**Point defects in crystals that contain silicon and their distance to the site's neighbours, density of states near the Fermi level and substitution energy**

The distance to the site's neighbours, density of states near the Fermi level and substitution energy of 9 point defects in crystals that contain silicon were calculated with HSE06 in the unnamed code, and the results are collected in the following table.

| crystal | crystal structure | defect | mean distance to neighbours (Å) | DOS within 0.4 eV of the Fermi level (states/eV per atom) | substitution energy (eV) |
|---|---|---|---|---|---|
| Pd2Si | P-62m | Li-doped, cell of 27 atoms | 2.520 | 0.148 | 0.700 |
| AlCo2Si2 | P-3m1 | As-doped, cell of 45 atoms | 2.571 | 0.218 | 0.831 |
| NiSi2 | fluorite | Zr-doped, cell of 24 atoms | 2.627 | 0.298 | 2.856 |
| Mn5Si3 | P6_3/mcm | Fe-doped, cell of 32 atoms | 2.648 | 0.254 | -0.582 |
| NiSi | P2_13 | Bi-doped, cell of 32 atoms | 2.814 | 0.228 | 3.040 |
| Hf3Si2 | P4/mbm | Sn-doped, cell of 30 atoms | 2.840 | 0.507 | 1.589 |
| Nb3Si | Pm-3n | As-doped, cell of 32 atoms | 2.863 | 0.833 | -0.254 |
| Zr5Si3 | P6_3/mcm | Ga-doped, cell of 32 atoms | 2.944 | 0.369 | 0.754 |
| Hf5Si3 | P6_3/mcm | Sb-doped, cell of 32 atoms | 2.965 | 0.383 | 0.848 |

A higher density of states near the Fermi level is, for most entries, accompanied by a larger distance to the site's neighbours. Compared with Bi-doped NiSi, Zr-doped NiSi2 combines a higher density of states near the Fermi level (0.298 states/eV per atom versus 0.228 states/eV per atom) with a smaller distance to the site's neighbours (2.627 Å versus 2.814 Å), contrary to the tendency stated above.